## Calculated lattice parameter b and density for crystals of space group P2/m that contain carbon

I used GPAW with PBEsol to calculate the lattice parameter b and density of the 11 crystals of space group P2/m that contain carbon in this table.

| crystal | b (Å) | density (g/cm³) |
|---|---|---|
| ZrTa2Mo3C6 | 3.12 | 10.41 |
| ZrNb2Mo3C6 | 3.12 | 8.17 |
| Ge5C | 3.75 | 5.51 |
| Nb4MnC2S4 | 3.26 | 6.30 |
| ZrInC2 | 3.39 | 7.26 |
| CaGa2C2 | 3.27 | 4.56 |
| CaIn2C2 | 3.49 | 5.53 |
| ZrHfCN | 3.24 | 10.18 |
| ZrTa7C8 | 3.16 | 13.53 |
| TaNbC | 3.10 | 11.55 |
| ZrHf2In3C6 | 3.37 | 9.18 |

The density ranges from 4.56 g/cm³ for CaGa2C2 to 13.53 g/cm³ for ZrTa7C8. Sorting by lattice parameter b roughly reverses the order by density, since larger lattice parameters b tend to come with lower densities.

I note ZrInC2 against CaGa2C2 as an exception: the lattice parameter b is 3.39 Å vs. 3.27 Å, so the lattice parameter b of ZrInC2 is larger, while its density, 7.26 g/cm³, is higher than the 4.56 g/cm³ I get for CaGa2C2. I see the same break in the pattern for ZrHfCN compared with ZrNb2Mo3C6. ZrHfCN has a larger lattice parameter b, 3.24 Å to 3.12 Å, while its density (10.18 g/cm³) is higher than that of ZrNb2Mo3C6 (8.17 g/cm³).